Listed below are the minimum optical phonon frequency, density and maximum zone-centre phonon frequency without LO shift of 18 crystals that contain phosphorus, as calculated in CP2K 2026.2 with PBE+D4.

<table>
<tr><th>crystal</th><th>min. optical phonon at Γ (cm⁻¹)</th><th>density (g/cm³)</th><th>max. phonon at Γ, no LO shift (cm⁻¹)</th></tr>
<tr><td>AlBP2 (P-6m2)</td><td>-274.59</td><td>2.2</td><td>726.5</td></tr>
<tr><td>KZnP (P6_3/mmc)</td><td>-126.10</td><td>3.1</td><td>341.6</td></tr>
<tr><td>Hg2PCl (P3m1)</td><td>13.80</td><td>6.8</td><td>284.7</td></tr>
<tr><td>AlGa2As2P (I-4m2)</td><td>17.10</td><td>4.4</td><td>394.8</td></tr>
<tr><td>In5As4P (R3m)</td><td>27.96</td><td>5.3</td><td>309.7</td></tr>
<tr><td>TlAuP2 (R3m)</td><td>28.40</td><td>8.0</td><td>289.4</td></tr>
<tr><td>Cd2PCl (P3m1)</td><td>30.04</td><td>4.3</td><td>294.7</td></tr>
<tr><td>AlIn2Sb2P (P3m1)</td><td>31.38</td><td>4.9</td><td>413.6</td></tr>
<tr><td>In3SbP2 (P3m1)</td><td>32.19</td><td>5.1</td><td>312.3</td></tr>
<tr><td>In3SbP2 (I-4m2)</td><td>35.74</td><td>5.1</td><td>301.7</td></tr>
<tr><td>InTlP2 (R3m)</td><td>40.67</td><td>5.9</td><td>313.3</td></tr>
<tr><td>In2AsP (P3m1)</td><td>41.39</td><td>5.1</td><td>303.2</td></tr>
<tr><td>In2SbP (P-4m2)</td><td>43.92</td><td>5.2</td><td>278.1</td></tr>
<tr><td>AlTlP2 (R3m)</td><td>61.24</td><td>5.1</td><td>418.8</td></tr>
<tr><td>Al2SbP (P3m1)</td><td>65.25</td><td>3.5</td><td>421.3</td></tr>
<tr><td>Al2AsP (P3m1)</td><td>85.70</td><td>3.1</td><td>423.2</td></tr>
<tr><td>Al2PN (Pmc2_1)</td><td>135.32</td><td>2.8</td><td>668.4</td></tr>
<tr><td>GaBPN (P3m1)</td><td>179.38</td><td>4.4</td><td>879.0</td></tr>
</table>

In most cases, a higher maximum zone-centre phonon frequency without LO shift is accompanied by a lower density. AlTlP2 departs from this tendency: its maximum zone-centre phonon frequency without LO shift is higher than that of Cd2PCl (418.8 cm⁻¹ against 294.7 cm⁻¹), yet its density is higher (5.1 g/cm³ against 4.3 g/cm³). Another case of this kind concerns InTlP2 and In3SbP2 (I-4m2). Of the two, InTlP2 has the higher maximum zone-centre phonon frequency without LO shift, 313.3 cm⁻¹ as opposed to 301.7 cm⁻¹, whereas its density is higher: 5.9 g/cm³ against 5.1 g/cm³ for In3SbP2 (I-4m2). Among these crystals, the density is highest for TlAuP2 (8.0 g/cm³) and lowest for AlBP2 (2.2 g/cm³).

Where a frequency in this table is listed as negative, it represents an imaginary mode. Such a mode implies that the structure cannot be stable in its present form.